### Calculated maximum atomic spin moments of crystals that contain oxygen

9 crystals that contain oxygen listed. Their maximum atomic spin moments were calculated with PBE, run in FLEUR MaX-R8.1. Relaxation was done separately, with PBEsol. The mean atomic mass column comes from the formula, not from the calculations.

| crystal | structure | mean atomic mass (u) | max. spin moment of an atom (μB) |
|---|---|---|---|
| VAlO3 | R32 | 25 | 1.64 |
| Mg2Cu3O5 | I-4m2 | 32 | 0.00 |
| TiRuO4 | P2_1/c | 35 | 0.34 |
| HfV3O8 | C2/m | 38 | 0.93 |
| HfNb2VO8 | Cmmm | 45 | 1.62 |
| BaSrMnWO6 | F-43m | 56 | 4.12 |
| LaGd2YO6 | P3m1 | 64 | 6.88 |
| DyZnPO | R-3m | 69 | 4.81 |
| Nd2SeO2 | P-3m1 | 80 | 3.01 |

Crystals with a higher mean atomic mass mostly have a larger maximum atomic spin moment too. Not without exceptions. One case that does not fit: TiRuO4 against VAlO3. The mean atomic mass of TiRuO4 is higher (35 u against 25 u). Its maximum atomic spin moment is smaller (0.34 μB against 1.64 μB). For maximum atomic spin moment, LaGd2YO6 is at the top with 6.88 μB and Mg2Cu3O5 at the bottom with 0.00 μB.